## Crystals that contain silver: band gaps

Calculations with RPBE in ABINIT 10.8.3 supply the band gaps of the 7 crystals that contain silver shown below. Before these calculations, the structures were relaxed with a different method, PBEsol. The mean atomic mass is not a result of the calculations. It follows directly from the chemical formula.

\begin{tabular}{lrr}
\hline
crystal & mean atomic mass (u) & band gap (eV) \\
\hline
AgTcO4 (I4\_1/a) & 45 & 1.46 \\
CdAgPO4 (Cmcm) & 45 & 1.13 \\
CdAg2SiSe4 (Aem2) & 84 & 0.54 \\
CdAg2SiSe4 (I-4) & 84 & 0.83 \\
SrAg5 (P6/mmm) & 104 & 0.00 \\
InAg3 (Cu3Au type) & 110 & 0.00 \\
LaAg5 (P6/mmm) & 113 & 0.00 \\
\hline
\end{tabular}

The mean atomic mass generally decreases as the band gap increases. Where the band gap is larger, the mean atomic mass is for the most part lower. Band gaps from RPBE tend to be smaller than experimental values.